For 12 sheets that contain tellurium, ionisation energy and electron affinity were calculated with r2SCAN in GPAW 26.7.0. The table sums up what came out. All structures used here come from an earlier relaxation with rev-vdW-DF2.

```
crystal,form,ionisation energy (eV),electron affinity (eV)
VTe2,4 layers,4.971,4.9
WTe2,single layer,4.804,3.6
Ge4Te2SeS,single layer,4.324,3.7
MoTe2,"turned 180°, Te over Mo",4.973,3.9
SnTe,single layer,4.599,3.8
PtTeSe,single layer,5.143,5.0
WMoTe2Se2,2 layers,5.019,3.9
Pb2TeSe,single layer,4.501,3.4
WTeSe,4 layers,3.590,3.2
WMoTe4,2 layers,4.863,3.8
Ge2TeSe,single layer,4.354,3.7
SnSb2Te4,single layer,4.987,4.2
```

- PtTeSe comes out on top for electron affinity with 5.0 eV, while WTeSe sits at the bottom with 3.2 eV.
- Sorting by ionisation energy mostly sorts by electron affinity as well: crystals with a higher ionisation energy generally show a larger electron affinity.
- Compare WMoTe2Se2 with VTe2: WMoTe2Se2 has the higher ionisation energy, 5.019 eV against 4.971 eV, and still its electron affinity is smaller, 3.9 eV against 4.9 eV.
- The same kind of exception shows up for Pb2TeSe and Ge4Te2SeS. Although Pb2TeSe has the higher ionisation energy of the two (4.501 eV vs. 4.324 eV), its electron affinity of 3.4 eV is smaller than the 3.7 eV of Ge4Te2SeS.
- VTe2 and MoTe2 have nearly the same ionisation energy (4.971 eV and 4.973 eV), but their values for electron affinity differ clearly: 4.9 eV against 3.9 eV.